The following table gives calculated values of minimum direct gap, electron affinity and ionisation energy for 6 films that contain tin. The calculations were carried out in SIESTA at the PBE level. As a preliminary step, the crystal structures had been relaxed with r2SCAN, and these structures were then used unchanged.

```json
[
  {"crystal": "Si3Sn(11-20)", "crystal structure": "P3m1", "film": "6.0 Å, H-capped", "minimum direct gap (eV)": 2.459, "electron affinity (eV)": 3.0, "ionisation energy (eV)": 5.064},
  {"crystal": "HfSnO4(010)", "crystal structure": "P2_1/c", "film": "4.8 Å", "minimum direct gap (eV)": 2.408, "electron affinity (eV)": 5.2, "ionisation energy (eV)": 7.570},
  {"crystal": "BaSnS2(010)", "crystal structure": "P2_1/c", "film": "12.5 Å", "minimum direct gap (eV)": 2.026, "electron affinity (eV)": 1.6, "ionisation energy (eV)": 3.583},
  {"crystal": "SiSn(010)", "crystal structure": "Imm2", "film": "11.1 Å, H-capped", "minimum direct gap (eV)": 0.833, "electron affinity (eV)": 3.7, "ionisation energy (eV)": 4.564},
  {"crystal": "Cs2SnI6(111)", "crystal structure": "Fm-3m", "film": "6.7 Å", "minimum direct gap (eV)": 0.656, "electron affinity (eV)": 4.8, "ionisation energy (eV)": 5.446},
  {"crystal": "SnPbSe2(11-20)", "crystal structure": "R-3m", "film": "17.3 Å", "minimum direct gap (eV)": 0.622, "electron affinity (eV)": 3.7, "ionisation energy (eV)": 4.333}
]
```

A general tendency emerges from the data, in that a larger electron affinity is usually found in crystals with a higher ionisation energy. One pair that departs from this trend is Si3Sn(11-20) and SnPbSe2(11-20). Although the ionisation energy of Si3Sn(11-20) is higher (5.064 eV compared with 4.333 eV), its electron affinity of 3.0 eV is smaller than the 3.7 eV found for SnPbSe2(11-20). At the upper end of the ionisation energy values stands HfSnO4(010) with 7.570 eV, and at the lower end stands BaSnS2(010) with 3.583 eV.